## Density of states near the Fermi level and defect formation energy in a set of point defects in crystals that contain tin

I calculated the density of states near the Fermi level and defect formation energy of 10 point defects in crystals that contain tin with PBEsol in the unnamed code and list the results in the table below.

```
crystal,crystal structure,defect,DOS within 0.4 eV of the Fermi level (states/eV per atom),defect formation energy (eV)
Sn4S5,I4/m,"Sn vacancy, cell of 35 atoms",0.37,0.1
CuAg5Sn2,Pmm2,"Ag vacancy (site 1 of 3), cell of 31 atoms",0.28,0.4
NaSn2,C2/m,"Na interstitial, cell of 25 atoms",0.23,0.5
Ag4SnBi,F-43m,"Ag vacancy, cell of 23 atoms",0.35,0.7
AuSn2,Pbca,"Sn vacancy (site 1 of 2), cell of 23 atoms",0.39,1.2
Ge2Sn3C,P3m1,"Ge interstitial, cell of 25 atoms",0.28,1.3
AuSn,Cmcm,"Sn vacancy, −1.5% biaxial strain in the (11-20) plane, cell of 31 atoms",0.37,1.3
GeSn,zinc blende,"Ge vacancy, cell of 31 atoms",0.26,1.7
FeCu2SnSe4,I-42m,"Sn vacancy, cell of 31 atoms",0.55,1.8
Si3GeSn2C4,R3m,"Kr interstitial, cell of 31 atoms",0.13,5.6
```

At the upper end of the density of states near the Fermi level values lies the Sn vacancy in FeCu2SnSe4 with 0.55 states/eV per atom. At the lower end lies the Kr interstitial in Si3GeSn2C4 with 0.13 states/eV per atom. Within this table, the defect formation energy and the density of states near the Fermi level appear to be unrelated. The 3 crystals that contain germanium have a mean density of states near the Fermi level of 0.22 states/eV per atom, against 0.36 states/eV per atom for the rest. Defect energies are given for neutral defects, with atoms exchanged with the pure elements.